**Computed defect formation energy and maximum shift of a host atom of molybdenum interstitials**

For each of 14 molybdenum interstitials, the table gives the defect formation energy and maximum shift of a host atom as calculated with rev-vdW-DF2 in VASP 6.6.1.

```
crystal    crystal structure                                                                     defect  defect formation energy (eV)  max. shift of a host atom (Å)
WMo3S8                  Pmm2                                          Mo interstitial, cell of 25 atoms                           2.4                           0.96
WMoTe4                 P-3m1                                          Mo interstitial, cell of 37 atoms                           3.0                           2.10
TaMoTeSe3               P3m1                                          Mo interstitial, cell of 25 atoms                           1.2                           3.17
TaMoTe2S2              P-6m2                                          Mo interstitial, cell of 25 atoms                           1.9                           1.02
Mo4Te5S3                  Pm                                          Mo interstitial, cell of 25 atoms                           3.3                           0.24
TiMoS4                   R3m                                          Mo interstitial, cell of 25 atoms                           0.1                           0.19
Mo2Se3S                 C2/m                                          Mo interstitial, cell of 25 atoms                           4.9                           0.18
WMoS4                  P-6m2  Mo interstitial, −1% biaxial strain in the (0001) plane, cell of 25 atoms                           2.7                           0.96
WMoTe2Se2               P3m1                                          Mo interstitial, cell of 25 atoms                           4.8                           0.21
Mo2SeS3                 P3m1                                          Mo interstitial, cell of 25 atoms                           2.8                           0.98
WMoSe4                  Pmmn                                          Mo interstitial, cell of 25 atoms                           3.3                           1.05
MoTeSe                P6_3mc                                          Mo interstitial, cell of 25 atoms                           3.0                           1.16
W3MoTe4S4               P3m1                                          Mo interstitial, cell of 37 atoms                           2.4                           1.04
WMo3Te8                 Pmm2                                          Mo interstitial, cell of 25 atoms                           2.9                           1.90
```

In this set, the Mo interstitial in Mo2Se3S has the highest defect formation energy and the Mo interstitial in TiMoS4 the lowest defect formation energy, with values of 4.9 eV and 0.1 eV. The defect formation energy does not follow the maximum shift of a host atom in any clear way here.